Using UPET 0.3.1 with PET-MAD-S 1.6, elastic constant C11 and elastic constant C33 were computed for 12 crystals that contain selenium, and these values make up the table below. Mean atomic masses need no calculation of this kind, since they follow from the formula.

| crystal | structure | C11 (GPa) | C33 (GPa) | mean atomic mass (u) |
|---|---|---|---|---|
| Cu2SeS | P3m1 | 105 | 131 | 59.53 |
| Zn5Cd2Se7 | R3m | 87 | 110 | 78.89 |
| Zn5Te2Se2S | R3m | 98 | 108 | 77.21 |
| Zn5Te4Se | R3m | 87 | 94 | 91.63 |
| Cd4SeS3 | P3m1 | 79 | 88 | 78.10 |
| Cd6Te5Se | P-3m1 | 84 | 83 | 115.95 |
| Mg2Cd2HgSe5 | P3m1 | 71 | 76 | 86.89 |
| Cd3HgTe2SeS | P3m1 | 61 | 74 | 113.01 |
| AlGaAg2Se4 | I-4 | 73 | 63 | 78.54 |
| Cd4TeSeS2 | P-4m2 | 78 | 61 | 90.04 |
| TlAgSe2 | I-42d | 53 | 56 | 117.55 |
| GeSe | R3m | 83 | 25 | 75.80 |

If the rows are compared pairwise, the one with the higher elastic constant C33 usually also has the higher elastic constant C11. Mg2Cd2HgSe5 runs against this trend. Its elastic constant C33 is higher than that of GeSe (76 GPa against 25 GPa), yet its elastic constant C11 is lower (71 GPa against 83 GPa).